Below are 15 crystals that contain nitrogen. Their density and formation energy were computed at the revTPSS level with VASP. Note on the mass column: it comes from the formula alone, not from the calculations.

```json
[
  {"crystal": "Mg4HfSi2SnN8 (P1)", "density (g/cm³)": 4.7, "mean atomic mass (u)": 35, "formation energy (eV/atom)": -1.041},
  {"crystal": "Y2Sc3AlN6 (Cm)", "density (g/cm³)": 4.8, "mean atomic mass (u)": 35, "formation energy (eV/atom)": -1.671},
  {"crystal": "Si5SnN8 (R-3m)", "density (g/cm³)": 4.8, "mean atomic mass (u)": 27, "formation energy (eV/atom)": -0.732},
  {"crystal": "BaSrBrN (R3m)", "density (g/cm³)": 4.9, "mean atomic mass (u)": 80, "formation energy (eV/atom)": -1.328},
  {"crystal": "ZrGeN2 (P4/mmm)", "density (g/cm³)": 6.6, "mean atomic mass (u)": 48, "formation energy (eV/atom)": -0.611},
  {"crystal": "AlMoN2 (P-3m1)", "density (g/cm³)": 6.8, "mean atomic mass (u)": 38, "formation energy (eV/atom)": -0.758},
  {"crystal": "Zr2NbCN2 (P-3m1)", "density (g/cm³)": 7.4, "mean atomic mass (u)": 53, "formation energy (eV/atom)": -1.346},
  {"crystal": "ZrMoN2 (P4/mmm)", "density (g/cm³)": 8.1, "mean atomic mass (u)": 54, "formation energy (eV/atom)": -0.972},
  {"crystal": "NbN (WC type)", "density (g/cm³)": 8.2, "mean atomic mass (u)": 53, "formation energy (eV/atom)": -1.120},
  {"crystal": "HfTiCN (R3m)", "density (g/cm³)": 9.6, "mean atomic mass (u)": 63, "formation energy (eV/atom)": -1.475},
  {"crystal": "TaVN2 (P-6m2)", "density (g/cm³)": 11.1, "mean atomic mass (u)": 65, "formation energy (eV/atom)": -1.172},
  {"crystal": "TaNbN2 (P-3m1)", "density (g/cm³)": 11.6, "mean atomic mass (u)": 75, "formation energy (eV/atom)": -1.049},
  {"crystal": "ZrHf3N4 (Pm-3m)", "density (g/cm³)": 12.2, "mean atomic mass (u)": 85, "formation energy (eV/atom)": -1.860},
  {"crystal": "TaN (WC type)", "density (g/cm³)": 15.0, "mean atomic mass (u)": 97, "formation energy (eV/atom)": -1.208},
  {"crystal": "TaWN2 (P-3m1)", "density (g/cm³)": 15.6, "mean atomic mass (u)": 98, "formation energy (eV/atom)": -0.600}
]
```

Next we compare the density with the mean atomic mass. Crystals with a higher density mostly have a higher mean atomic mass as well. NbN and BaSrBrN run against this tendency. Although NbN has the higher density (8.2 g/cm³, compared with 4.9 g/cm³ for BaSrBrN), its mean atomic mass of 53 u is lower than the 80 u of BaSrBrN. The atoms of BaSrBrN are heavier than those of NbN. Even so, BaSrBrN is less dense. Its atoms take up more room, 27.1 Å³ per atom against 10.8 Å³. Density is mean atomic mass divided by volume per atom, and here the volume wins.